# Young's modulus and minimum direct gap across crystals that contain arsenic

Using VASP 6.6.1 with LAK, we obtained the Young's modulus and minimum direct gap of 13 crystals that contain arsenic, listed in the table below.

```
crystal             Young's modulus (GPa)  minimum direct gap (eV)
Al4SbAs3 (Pmm2)                    107.70                     1.52
Ca3SbAs (Pmm2)                      42.45                     1.31
AlInAs2 (P-4m2)                     94.21                     1.35
Al4As3P (Pmm2)                     123.56                     2.16
BAs (zinc blende)                  312.01                     3.61
K2Ca2BiAs (P4mm)                    30.39                     1.31
Al2InAsP2 (P3m1)                   114.12                     1.86
Al3Sb2As (P3m1)                     91.67                     0.93
InAs (zinc blende)                  68.00                     0.24
Mg3As2 (P-3m1)                      61.28                     2.11
GaAs (zinc blende)                 114.49                     1.02
Al3As2P (I-4m2)                    124.78                     2.53
AlAs (wurtzite)                    115.72                     2.49
```

At the top of the Young's modulus range stands BAs with 312.01 GPa. At the bottom stands K2Ca2BiAs with 30.39 GPa. As the Young's modulus grows, the minimum direct gap tends to grow with it, though not in every case.

Compare GaAs and Mg3As2: the Young's modulus is 114.49 GPa for GaAs and 61.28 GPa for Mg3As2, while the minimum direct gap is 1.02 eV and 2.11 eV. Against the tendency, the minimum direct gap of GaAs is smaller. GaAs and AlAs have nearly the same Young's modulus, 114.49 GPa and 115.72 GPa, but clearly different minimum direct gaps, 1.02 eV and 2.49 eV.